Calculated mean nearest-neighbour distance, minimum direct gap and formation energy: crystals that contain aluminium

Calculated mean nearest-neighbour distance, minimum direct gap and formation energy are given here for 17 crystals that contain aluminium. The method is PBE+D3(BJ), and the program is SIESTA. The mean atomic mass is taken from the formula, not from the calculations.

| crystal | mean nearest-neighbour distance (Å) | minimum direct gap (eV) | mean atomic mass (u) | formation energy (eV/atom) |
|---|---|---|---|---|
| LaAlO3 (R-3c) | 2.031 | 3.90 | 42.78 | -3.48 |
| RbAlO2 (Pna2_1) | 2.041 | 3.87 | 36.11 | -2.63 |
| LiAlSi2N4 (I-4) | 1.802 | 3.59 | 18.27 | -1.41 |
| AlAgSi2N4 (I-4) | 1.841 | 2.78 | 30.88 | -0.96 |
| Al2SeS (R3m) | 2.396 | 2.50 | 41.25 | -0.81 |
| Al2CS (P3m1) | 2.040 | 2.29 | 24.51 | -0.52 |
| AlAgS2 (I-42d) | 2.337 | 2.18 | 49.74 | -0.82 |
| AlAgS2 (R3m) | 2.406 | 1.72 | 49.74 | -0.82 |
| AlIn7P8 (P-42m) | 2.506 | 0.98 | 67.41 | -0.24 |
| Al7SbAs2P4 (Cm) | 2.402 | 0.73 | 41.74 | -0.45 |
| AlInAs2 (F-43m) | 2.524 | 0.69 | 72.91 | -0.30 |
| AlGa2As3 (R3) | 2.468 | 0.69 | 65.20 | -0.35 |
| Al2SbP (P-4m2) | 2.473 | 0.64 | 51.67 | -0.28 |
| AlGa4As5 (R3m) | 2.476 | 0.58 | 68.05 | -0.35 |
| InAlSb2 (F-43m) | 2.725 | 0.52 | 96.33 | -0.06 |
| AlGa3In2N6 (P3m1) | 1.974 | 0.46 | 45.82 | -0.55 |
| AlGaIn2S6 (P-6m2) | 2.446 | 0.25 | 51.87 | -0.79 |

A larger mean nearest-neighbour distance mostly goes with a higher mean atomic mass. This is a tendency, not a strict rule. One exception is RbAlO2. Its mean nearest-neighbour distance of 2.041 Å exceeds the 1.974 Å of AlGa3In2N6. Its mean atomic mass, 36.11 u, is nevertheless lower than the 45.82 u of AlGa3In2N6. At 2.725 Å, InAlSb2 has the largest mean nearest-neighbour distance in the table. At the other end stands LiAlSi2N4, with 1.802 Å.